The table lists the formation energy and volume per atom of 11 crystals that contain silicon, calculated with PET-OMat-S in UPET 0.3.1. The mean atomic mass is taken from the formulas. It is not an output of the calculations.

```
crystal         structure  formation energy (eV/atom)  mean atomic mass (u)  volume per atom (Å³)
Mn4Al4Co3NiSi4      P-43m                       −0.45                    42                11.200
TaSi2C3                Cm                        0.54                    46                12.605
Mn3Si               Fm-3m                       −0.38                    48                11.086
VMoSi3Ge             Amm2                       −0.34                    51                13.717
TiTaSi4            P2_1/m                       −0.44                    57                14.712
LaMn2Si2           I4/mmm                       −0.57                    61                17.060
Si2Pb               P-6m2                        0.38                    88                26.939
HfTiW2Si4            Pmm2                       −0.25                    88                15.708
CoPt3Si2Ge2            Pm                       −0.50                   106                15.139
YPt2Si2            I4/mmm                       −1.04                   107                17.280
SiSn2Pb                Cm                        0.21                   118                33.687
```

Of all entries, SiSn2Pb has the largest volume per atom, at 33.687 Å³, and Mn3Si the smallest volume per atom, at 11.086 Å³. A larger volume per atom mostly goes with a higher mean atomic mass, though not in every case. The trend does not hold for LaMn2Si2 and CoPt3Si2Ge2, among others: LaMn2Si2 has the larger volume per atom of the two (17.060 Å³ against 15.139 Å³) but a lower mean atomic mass (61 u against 106 u). LaMn2Si2 and YPt2Si2 nearly match in volume per atom (17.060 Å³, 17.280 Å³) but not in mean atomic mass (61 u, 107 u).